## Calculated Young's modulus, transverse speed of sound and Poisson's ratio for crystals that contain zirconium

The table below lists the Young's modulus, transverse speed of sound and Poisson's ratio of 18 crystals that contain zirconium, all calculated with MACE-MPA-0 in MACE.

```
crystal	Young's modulus (GPa)	transverse speed of sound (km/s)	Poisson's ratio
Zr3Hf2N5 (C2/m)	335.2	3.67	0.29
YZrN2 (R-3m)	328.5	4.55	0.22
ZrTa2Si4Ge2 (C2)	289.9	3.71	0.24
ZrSiSn2O8 (C2/m)	253.8	4.13	0.28
Ba2ZrTiO6 (Fm-3m)	223.7	3.86	0.26
La4ZrHf3O14 (R-3m)	221.6	3.43	0.28
Zr3GeO8 (Cmmm)	218.2	3.98	0.30
Ba2ZrSnO6 (P4/mmm)	206.5	3.60	0.25
Zr7Pb2O16 (R-3)	187.9	3.30	0.33
La4ZrSi2O12 (R-3)	170.8	3.14	0.33
ZrZn2In (P4/mmm)	150.1	2.83	0.24
Zr3C (R-3c)	114.5	2.60	0.34
Sc3Zr3FeTe2 (Amm2)	94.5	2.43	0.29
SrZrO2 (R3m)	85.5	2.56	0.35
ZrHgB2O6 (R-3)	75.4	2.18	0.39
Ca2ZrHfS6 (Pmc2_1)	66.6	2.50	0.29
ZrHf2VO8 (Pmm2)	64.2	2.30	0.41
ZrHf2TaO8 (Pmm2)	62.8	2.10	0.41
```

Compare the transverse speed of sound with the Young's modulus: where one is higher, the other is usually higher too. ZrSiSn2O8 and Zr3Hf2N5 go against this. The transverse speed of sound is higher for ZrSiSn2O8 (4.13 km/s) than for Zr3Hf2N5 (3.67 km/s), whereas the Young's modulus of ZrSiSn2O8, 253.8 GPa, is lower than that of Zr3Hf2N5, 335.2 GPa. Compare Zr3Hf2N5 and Ba2ZrSnO6. The transverse speed of sound hardly differs (3.67 km/s against 3.60 km/s), while the Young's modulus differs clearly (335.2 GPa against 206.5 GPa).